### Elastic constant C13 and shear modulus of crystals that contain silicon

Data: elastic constant C13 and shear modulus of 17 crystals that contain silicon, each value calculated in UPET 0.3.1 with PET-MAD-S 1.6.

```json
[
  {"crystal": "NaSr2SiCl (P4mm)", "C13 (GPa)": 2, "shear modulus (GPa)": 10},
  {"crystal": "Si3Ge2Sn5 (R3m)", "C13 (GPa)": 31, "shear modulus (GPa)": 27},
  {"crystal": "Si6Ge9Sn (P3m1)", "C13 (GPa)": 34, "shear modulus (GPa)": 42},
  {"crystal": "Si6GePb (P3m1)", "C13 (GPa)": 34, "shear modulus (GPa)": 42},
  {"crystal": "Si7Ge2Sn (R3m)", "C13 (GPa)": 38, "shear modulus (GPa)": 45},
  {"crystal": "Si3Ge4Pb2C (R3m)", "C13 (GPa)": 46, "shear modulus (GPa)": 19},
  {"crystal": "Si9Sn (I-4m2)", "C13 (GPa)": 56, "shear modulus (GPa)": 49},
  {"crystal": "SrSiN2 (P4/nmm)", "C13 (GPa)": 59, "shear modulus (GPa)": 87},
  {"crystal": "Y3SiGeF (P-4m2)", "C13 (GPa)": 60, "shear modulus (GPa)": 16},
  {"crystal": "Ti3W2Si3 (P6_3/mcm)", "C13 (GPa)": 63, "shear modulus (GPa)": 103},
  {"crystal": "HfSi2Ge2C (P3m1)", "C13 (GPa)": 66, "shear modulus (GPa)": 37},
  {"crystal": "MgTi11Si8 (P4/m)", "C13 (GPa)": 75, "shear modulus (GPa)": 99},
  {"crystal": "TiNb2Si2 (P4/mbm)", "C13 (GPa)": 90, "shear modulus (GPa)": 112},
  {"crystal": "Si2GeSnC2 (I-4m2)", "C13 (GPa)": 94, "shear modulus (GPa)": 84},
  {"crystal": "Hf4SiC3 (P6_3/mmc)", "C13 (GPa)": 118, "shear modulus (GPa)": 122},
  {"crystal": "V4SiC3 (P6_3/mmc)", "C13 (GPa)": 127, "shear modulus (GPa)": 149},
  {"crystal": "Ti3SiB2 (P6_3/mmc)", "C13 (GPa)": 128, "shear modulus (GPa)": 71}
]
```

A higher elastic constant C13 generally goes with a higher shear modulus. Y3SiGeF and Si6Ge9Sn run against this tendency. Y3SiGeF has the higher elastic constant C13, 60 GPa against 34 GPa, but its shear modulus, 16 GPa, is lower than the 42 GPa of Si6Ge9Sn.